Using GPAW and r2SCAN+D3(BJ), the change in volume per atom, maximum gap near the Fermi level and distance to the site's neighbours were calculated for 10 point defects in crystals that contain selenium, as listed in the table below.

| crystal | crystal structure | defect | change in volume (%) | max. gap near the Fermi level (eV) | mean distance to neighbours (Å) |
|---|---|---|---|---|---|
| ZrSn3Se8 | P-3m1 | 4.17% I | 3.18 | 0.4 | 3.05 |
| ZrSnSeS3 | P3m1 | Cl-doped, cell of 24 atoms | 0.82 | 1.1 | 2.76 |
| WMo3Se4S4 | R3m | Sb-doped, cell of 24 atoms | 0.35 | 0.5 | 2.73 |
| Ga2TeSe | R3m | 25% Bi, −1.2% biaxial strain in the (0001) plane | 1.29 | 0.5 | 2.73 |
| GaTlTeSe | R3m | Bi-doped, cell of 28 atoms | 0.00 | 0.3 | 2.69 |
| GeSeS | P3m1 | Sb-doped, cell of 27 atoms | 2.31 | 0.3 | 2.60 |
| WMoTe2Se2 | P3m1 | V-doped, cell of 24 atoms | −0.49 | 0.3 | 2.58 |
| WSeS | P3m1 | 25% As | −0.83 | 0.3 | 2.54 |
| W4Se3S5 | Pm | 25% V | −1.13 | 0.7 | 2.40 |
| Se | P3_221 | 5.56% P | −5.16 | 0.4 | 2.28 |

Looking at the distance to the site's neighbours, Se with 5.56% P is at the low end of the table with 2.28 Å and ZrSn3Se8 with 4.17% I at the high end with 3.05 Å. In general, where the distance to the site's neighbours is larger, the change in volume per atom is larger too, with some exceptions. It does not hold for Sb-doped WMo3Se4S4 and Sb-doped GeSeS. Here the crystal with the larger distance to the site's neighbours, Sb-doped WMo3Se4S4 (2.73 Å against 2.60 Å), is also the one whose change in volume per atom is smaller (0.35 % against 2.31 %).